Below are the elastic constant C11 and density of states near the Fermi level of 9 crystals of three elements, all calculated with r2SCAN in the unnamed code.

| crystal | C11 (GPa) | DOS within 0.2 eV of the Fermi level (states/eV per atom) |
|---|---|---|
| AlRu2W (Heusler) | 293.17 | 1.01 |
| Al2CoCu (Heusler) | 210.60 | 0.51 |
| WMoGe (R3m) | 272.43 | 0.50 |
| TiAl2Ag (P-6m2) | 191.10 | 0.43 |
| V2FeW (Heusler) | 473.48 | 0.39 |
| InAuPd2 (P-3m1) | 127.20 | 0.39 |
| InCuAg (half-Heusler) | 100.70 | 0.37 |
| ZnGaAu (half-Heusler) | 104.33 | 0.32 |
| Mn4GeTe5 (R-3m) | 95.90 | 0.12 |

AlRu2W has the highest density of states near the Fermi level in the table, at 1.01 states/eV per atom, and Mn4GeTe5 the lowest, at 0.12 states/eV per atom. There is a tendency for a higher elastic constant C11 to come with a higher density of states near the Fermi level. Against this, V2FeW has a higher elastic constant C11 than Al2CoCu (473.48 GPa against 210.60 GPa), while its density of states near the Fermi level is lower: 0.39 states/eV per atom against 0.51 states/eV per atom.